### Calculated distance to the site's neighbours, maximum gap near the Fermi level and change in volume per atom for point defects in crystals that contain gallium

In this section we look at 16 point defects in crystals that contain gallium, whose distance to the site's neighbours, maximum gap near the Fermi level and change in volume per atom were calculated with PBEsol in VASP and are given in the table below.

| crystal | crystal structure | defect | mean distance to neighbours (Å) | max. gap near the Fermi level (eV) | change in volume (%) |
|---|---|---|---|---|---|
| Ga6SbAs5 | R3 | Al-doped, cell of 24 atoms | 2.4897 | 0.272 | 0.11 |
| Ga3InP4 | P-43m | Co-doped, cell of 32 atoms | 2.1993 | 0.318 | -1.56 |
| Ga4As3P | R3m | 25% Zn | 2.4299 | 0.318 | -1.02 |
| Al4Ga2Sb3As3 | Cm | 16.7% Se | 2.5729 | 0.362 | -1.28 |
| Ga3SbAs2 | Cm | 16.7% Be | 2.3236 | 0.367 | -4.98 |
| Al2Ga2SbAs3 | Fmm2 | Cd-doped, cell of 32 atoms | 2.6228 | 0.451 | 0.93 |
| GaIn2P3 | P3m1 | Zn-doped, cell of 24 atoms | 2.3560 | 0.644 | -2.50 |
| Al2Ga4As3P3 | P3m1 | Si-doped, cell of 36 atoms | 2.4021 | 0.863 | 0.42 |
| GaP | zinc blende | 6.25% Ge | 2.3953 | 1.264 | 0.77 |
| AlGa3P4 | Pmm2 | In-doped, cell of 32 atoms | 2.5036 | 1.476 | 1.49 |
| GaInO3 | R3c | Cd-doped, cell of 40 atoms | 2.2588 | 1.520 | 0.25 |
| ScAlGaInO6 | R3 | Pb-doped, cell of 40 atoms | 2.3460 | 1.603 | 1.35 |
| ScGaN2 | P3m1 | Sn-doped, cell of 36 atoms | 2.1457 | 1.734 | 2.17 |
| GaN | wurtzite | Sc-doped, cell of 36 atoms | 2.0567 | 2.061 | 1.34 |
| Mg2GaAgS4 | Pmn2_1 | Li-doped, cell of 32 atoms | 2.4525 | 2.314 | -0.57 |
| AlGaO3 | C2/m | 8.33% Cl | 2.4338 | 2.439 | 10.16 |

The distance to the site's neighbours does not appear to follow the maximum gap near the Fermi level in any clear way across this table. The 4 crystals that contain antimony have a mean distance to the site's neighbours of 2.5023 Å, while the remaining ones average 2.3316 Å.